# Table of volume per atom, formation energy and maximum atomic spin moment for crystals of three elements

This section reports the volume per atom, formation energy and maximum atomic spin moment of 9 crystals of three elements. The values were calculated with VASP 6.6.1, using BEEF-vdW.

| crystal | volume per atom (Å³) | formation energy (eV/atom) | max. spin moment of an atom (μB) |
|---|---|---|---|
| SrNi2O3 (Cmmm) | 13.54 | -1.47 | 0.4 |
| AlFe2Sn (Heusler) | 13.51 | 0.01 | 0.1 |
| Ga2Fe2S5 (P-3m1) | 20.01 | -0.48 | 3.3 |
| InFeCo2 (Heusler) | 13.51 | 0.07 | 2.8 |
| FeRu5Sn6 (C2/m) | 20.14 | -0.01 | 2.7 |
| Ga4CoIr3 (Im-3m) | 13.98 | -0.33 | 0.8 |
| MnGa4Ir3 (Im-3m) | 14.06 | -0.27 | 1.5 |
| ZnFeCo2 (Heusler) | 11.74 | -0.04 | 2.7 |
| Fe2CoGe (F-43m) | 11.74 | -0.15 | 2.7 |

The formation energies and maximum atomic spin moments in the table show no consistent connection. The mean maximum atomic spin moment is 2.4 μB among the 6 crystals that contain iron and 0.9 μB among those that do not. Of the crystals listed, Ga2Fe2S5 has the largest maximum atomic spin moment, 3.3 μB, and AlFe2Sn has the smallest maximum atomic spin moment, 0.1 μB.